Table of band gap, mean nearest-neighbour distance and density for crystals that contain indium

The table below gives the band gap, mean nearest-neighbour distance and density of 18 crystals that contain indium, as calculated with HISS in the unnamed code. The mean atomic mass in the table was not calculated but follows from the formula of each crystal.

| crystal | structure | mean atomic mass (u) | band gap (eV) | mean nearest-neighbour distance (Å) | density (g/cm³) |
|---|---|---|---|---|---|
| BaMgIn3 | I-4m2 | 101 | 0.000 | 3.0670 | 5.731 |
| InBi | zinc blende | 162 | 0.000 | 2.8990 | 7.167 |
| GaInTe2 | I4/mcm | 110 | 0.301 | 2.8201 | 5.960 |
| InSb | zinc blende | 118 | 0.701 | 2.8155 | 5.716 |
| Al3InSb4 | Pmm2 | 85 | 1.821 | 2.6765 | 4.686 |
| In6SbAs4P | P3m1 | 95 | 0.364 | 2.6218 | 5.567 |
| Y3InO | Pm-3m | 80 | 0.000 | 2.5798 | 6.102 |
| ZnInAsTe | R3m | 96 | 1.335 | 2.5373 | 5.629 |
| GaInAg2TeSe3 | P1 | 96 | 1.602 | 2.5211 | 5.740 |
| Al2GaIn2As5 | R3m | 73 | 1.420 | 2.4781 | 4.907 |
| ZnInPTe | R3m | 85 | 1.688 | 2.4691 | 5.261 |
| Al3InAs4 | Pmm2 | 62 | 2.243 | 2.4672 | 4.316 |
| Al3InP4 | Pmm2 | 40 | 2.448 | 2.3797 | 3.098 |
| Al2In2P3N | Pmm2 | 49 | 1.180 | 2.1989 | 4.138 |
| Sc2Ga2InN5 | C2/m | 41 | 3.792 | 2.1347 | 6.468 |
| Sc2Al2InN5 | C2/m | 33 | 3.667 | 2.0833 | 5.329 |
| Al2GaIn2N5 | R3m | 42 | 2.741 | 1.9336 | 5.700 |
| Al3InN4 | Pmm2 | 31 | 4.181 | 1.9095 | 4.618 |

Where the mean nearest-neighbour distance is larger, the mean atomic mass is mostly higher too. An exception is seen with Al3InSb4 and ZnInAsTe: Al3InSb4 has the larger mean nearest-neighbour distance (2.6765 Å against 2.5373 Å), yet its mean atomic mass (85 u) is lower than that of ZnInAsTe (96 u).

A further exception is found for BaMgIn3 and InSb: BaMgIn3 has the larger mean nearest-neighbour distance (3.0670 Å against 2.8155 Å), yet its mean atomic mass is lower than that of InSb (101 u against 118 u). The largest mean nearest-neighbour distance in the table is found for BaMgIn3 (3.0670 Å), and the smallest for Al3InN4 (1.9095 Å).